We calculated the maximum shift of a host atom, gap between filled and empty levels and outward shift of the neighbours of 8 point defects in crystals that contain nitrogen with r2SCAN, using the unnamed plane-wave code. The results are given in the table.

```
crystal     crystal structure                                               defect  max. shift of a host atom (Å)  gap between filled and empty levels (eV)  mean outward shift of neighbours (Å)
Si3N4                  P6_3/m                         Si vacancy, cell of 41 atoms                          0.210                                      0.00                                  0.12
Al2PN                    P3m1                    N-on-P antisite, cell of 72 atoms                          0.359                                      0.00                                 -0.30
GaInN2                   P3m1  N vacancy (next to 3 Ga and 1 In), cell of 35 atoms                          0.345                                      0.00                                  0.04
Al2Ga4As5N                 Pm    As-on-Ga antisite (site 1 of 4), cell of 24 atoms                          0.236                                      0.00                                  0.09
Al2GaInN4               P-42m                         In vacancy, cell of 63 atoms                          0.045                                      0.73                                  0.04
AlGa2In3N6                 Cm    Ga-on-In antisite (site 2 of 3), cell of 36 atoms                          0.169                                      1.10                                 -0.15
Sc3InN4                  Pmm2    In-on-Sc antisite (site 2 of 3), cell of 32 atoms                          0.093                                      1.78                                  0.05
ScInN2                   R-3m                  Sc-on-In antisite, cell of 28 atoms                          0.053                                      2.11                                 -0.05
```

- Averaged over the 5 crystals that contain indium, the gap between filled and empty levels is 1.14 eV. The other crystals average 0.00 eV.
- The gap between filled and empty levels tends to be smaller in crystals whose maximum shift of a host atom is larger.
- The In-on-Sc antisite in Sc3InN4 and the In vacancy in Al2GaInN4 go against this tendency. The maximum shift of a host atom of the In-on-Sc antisite in Sc3InN4 is larger (0.093 Å against 0.045 Å), yet its gap between filled and empty levels is larger (1.78 eV against 0.73 eV).